Calculated band gap and mean nearest-neighbour distance for films with (11-20) faces

I calculated the band gap and mean nearest-neighbour distance of 14 films with (11-20) faces with PBE, using VASP 6.6.1, and collected the results in the following table.

| crystal | crystal structure | film | band gap (eV) | mean nearest-neighbour distance (Å) |
|---|---|---|---|---|
| As3P2(11-20) | – | 10 Å, P at the surface | 0.000 | 2.294 |
| Cd2SeS(11-20) | R-3m | 5.9 Å | 0.000 | 2.736 |
| MgZnSeS(11-20) | P3m1 | 8.1 Å | 2.591 | 2.385 |
| GaP(11-20) | R-3m | 7.8 Å | 1.017 | 2.287 |
| CdSnP2(11-20) | R3m | 6.3 Å | 0.000 | 2.503 |
| SrAu2(11-20) | P6/mmm | 9.6 Å | 0.000 | 2.935 |
| Be(11-20) | hcp | 6.8 Å | 0.000 | 2.147 |
| Si2Pb(11-20) | P3m1 | 6.3 Å | 0.000 | 2.528 |
| Ni(11-20) | hcp | 5.0 Å | 0.000 | 2.403 |
| CoPtSeO(11-20) | R3m | 9.4 Å | 0.000 | 2.036 |
| InAg3(11-20) | P-6m2 | 6.1 Å | 0.000 | 2.846 |
| NiAs(11-20) | NiAs type | 9.1 Å | 0.000 | 2.363 |
| Cd2TeS(11-20) | – | 8 Å, Te at the surface | 1.828 | 2.607 |
| MgPb(11-20) | R-3m | 5.3 Å | 0.000 | 3.106 |

MgPb(11-20) came out with the largest mean nearest-neighbour distance, 3.106 Å, and CoPtSeO(11-20) with the smallest mean nearest-neighbour distance, 2.036 Å. Across the table, the band gap did not follow the mean nearest-neighbour distance in any clear way.